Crystals that contain sulfur and their Debye temperature and elastic constant C44

We use SIESTA 5.4.2 with LDA to calculate the Debye temperature and elastic constant C44 of 10 crystals that contain sulfur. The table shows the results.

| crystal | structure | elastic Debye temperature (K) | C44 (GPa) |
|---|---|---|---|
| K2BaS2 | P-3m1 | 244.51 | 19 |
| NbS | NiAs type | 543.54 | 197 |
| Ga2TeS | R-3m | 247.26 | 27 |
| Cd2HgSeS2 | P3m1 | 172.67 | 11 |
| Zn6TeS5 | P31m | 314.82 | 25 |
| Mg2SeS | P3m1 | 277.15 | 15 |
| HfS | WC type | 413.49 | 169 |
| Zn5Hg2TeS6 | R3m | 234.00 | 19 |
| ZrS | WC type | 520.75 | 150 |
| CdHgS2 | P4/mmm | 264.35 | 29 |

The Debye temperature and the elastic constant C44 mostly rise together: a higher Debye temperature usually comes with a higher elastic constant C44. Compared with CdHgS2, Zn6TeS5 goes against the trend. It has a higher Debye temperature, 314.82 K instead of 264.35 K, and still its elastic constant C44 of 25 GPa is lower than the 29 GPa of CdHgS2. The elastic constant C44 ranges from 11 GPa for Cd2HgSeS2 up to 197 GPa for NbS. For the elastic constant C44, we find a mean of 20 GPa among the 3 crystals that contain mercury and a mean of 86 GPa among the others.